This table contains 8 aluminium-doped crystals that contain tungsten together with their change in volume per atom, substitution energy, distance to the site's neighbours and density of states near the Fermi level, each calculated with PBEsol as implemented in the unnamed plane-wave code.

| crystal | crystal structure | defect | change in volume (%) | substitution energy (eV) | mean distance to neighbours (Å) | DOS within 0.4 eV of the Fermi level (states/eV per atom) |
|---|---|---|---|---|---|---|
| WSiC2 | R3m | Al-doped, cell of 28 atoms | 1.148 | 0.2 | 2.02 | 0.38 |
| WMoSi2C4 | P3m1 | Al-doped, cell of 32 atoms | 0.852 | 0.8 | 2.00 | 0.39 |
| VW2Si3Ge3 | Cm | Al-doped, cell of 27 atoms | 0.674 | 0.3 | 2.66 | 0.32 |
| W3Si5Ge | Fmm2 | Al-doped, cell of 27 atoms | 0.555 | 0.2 | 2.65 | 0.18 |
| W2Mo3Si3 | Ibam | Al-doped, cell of 32 atoms | 0.529 | 0.7 | 2.58 | 0.58 |
| WSiGe | I4mm | Al-doped, cell of 27 atoms | 0.502 | 0.0 | 2.68 | 0.21 |
| W4Si5Ge3 | Amm2 | Al-doped, cell of 24 atoms | −0.079 | −0.5 | 2.67 | 0.21 |
| W | bcc | Al-doped, cell of 32 atoms | −0.254 | 0.0 | 2.75 | 0.43 |

For most pairs of crystals in the table, the one with the larger change in volume per atom has the smaller distance to the site's neighbours. An exception is Al-doped VW2Si3Ge3: its change in volume per atom is larger than that of Al-doped W2Mo3Si3 (0.674 % against 0.529 %), yet its distance to the site's neighbours is larger (2.66 Å against 2.58 Å).